### Sheets that contain aluminium compared by mean nearest-neighbour distance and effective electron mass

Here are 6 sheets that contain aluminium, each with its mean nearest-neighbour distance and effective electron mass. None of these numbers is measured. They come from PBE+D3(BJ) calculations that I ran in GPAW.

| crystal | form | mean nearest-neighbour distance (Å) | electron mass (mₑ) |
|---|---|---|---|
| AlGaIn2Te2Se2 | single layer | 2.583 | 0.2 |
| Al2TeSe | 3 layers | 2.549 | 0.4 |
| AlInS3 | single layer | 2.399 | 0.5 |
| AlAgCl4 | 2 layers | 2.388 | 0.4 |
| Al2SeS | 3 layers | 2.385 | 0.5 |
| AlCl3 | 3 layers | 2.332 | 1.2 |

The largest mean nearest-neighbour distance in the table belongs to AlGaIn2Te2Se2, at 2.583 Å, and the smallest to AlCl3, at 2.332 Å. The effective electron mass and the mean nearest-neighbour distance largely move against each other: the larger the one, the smaller the other, as a rule. AlInS3 and AlAgCl4 break the pattern. With 0.5 mₑ, AlInS3 has the larger effective electron mass (against 0.4 mₑ for AlAgCl4), while its mean nearest-neighbour distance of 2.399 Å is larger than the 2.388 Å of AlAgCl4.